# Data set of crystals that contain zirconium: minimum direct gaps

The minimum direct gaps listed here for 12 crystals that contain zirconium are calculated values. We obtained them with PBE in Quantum ESPRESSO 7.5. Before these calculations, all structures had been relaxed with PBEsol. No calculation went into the mean atomic mass. It is derived from the formula of each crystal.

\begin{tabular}{lrrr}
\hline
crystal & structure & mean atomic mass (u) & minimum direct gap (eV) \\
\hline
ZrHfO4 & Pmmn & 55.62 & 4.284 \\
Zr2HfSiO8 & I-4 & 43.08 & 4.280 \\
ZrO2 & Pca2\_1 & 41.07 & 4.030 \\
La2Zr2O7 & Fd-3m & 52.02 & 3.957 \\
ZrTiO4 & Pmn2\_1 & 33.85 & 3.452 \\
ZrTi2SnO8 & Pmm2 & 36.14 & 2.390 \\
Zr2HfTiO8 & Pmm2 & 44.73 & 2.359 \\
ZrSiO4 & P-4m2 & 30.55 & 2.324 \\
ZrSnO3 & cubic perovskite & 51.59 & 1.781 \\
ZrCoBi & half-Heusler & 119.71 & 1.749 \\
Sr2ZrHfN4 & C2/m & 62.62 & 0.755 \\
ZrTiS4 & P-4m2 & 44.56 & 0.339 \\
\hline
\end{tabular}

The mean atomic mass and the minimum direct gap do not follow each other in any clear way here. Of the crystals in the table, 9 contain oxygen. Their minimum direct gap averages 3.206 eV, while the other crystals average 0.948 eV. A nearly equal mean atomic mass does not mean a similar minimum direct gap. La2Zr2O7 has 52.02 u and 3.957 eV, ZrSnO3 has 51.59 u and 1.781 eV.